Calculated substitution energy and maximum gap near the Fermi level for point defects in crystals that contain oxygen

The table below lists substitution energy and maximum gap near the Fermi level for 7 point defects in crystals that contain oxygen, calculated with BEEF-vdW in VASP.

| crystal | crystal structure | defect | substitution energy (eV) | max. gap near the Fermi level (eV) |
|---|---|---|---|---|
| MgAl2O4 | Cmcm | Se-doped, cell of 70 atoms | 7.9 | 3.30 |
| ZnO | wurtzite | Te-doped, cell of 36 atoms | 4.1 | 1.10 |
| Y2Si2O7 | C2/m | Sc-doped, cell of 33 atoms | 0.5 | 4.77 |
| GaInO3 | P6_3/mmc | Ni-doped, cell of 40 atoms | 3.6 | 0.33 |
| SiO2 | P3_221 | Pd-doped, cell of 54 atoms | 11.1 | 3.72 |
| TiO2 | I4_1/amd | Pd-doped, cell of 30 atoms | 9.2 | 1.48 |
| SrTiO3 | I4/mcm | Pb-doped, cell of 40 atoms | 7.9 | 1.95 |

Among these crystals the maximum gap near the Fermi level is largest for Sc-doped Y2Si2O7 (4.77 eV) and smallest for Ni-doped GaInO3 (0.33 eV). A plot of the maximum gap near the Fermi level against the substitution energy for these crystals would show no clear trend. The defects considered carry no charge, and the pure elements serve as the reference for added or removed atoms.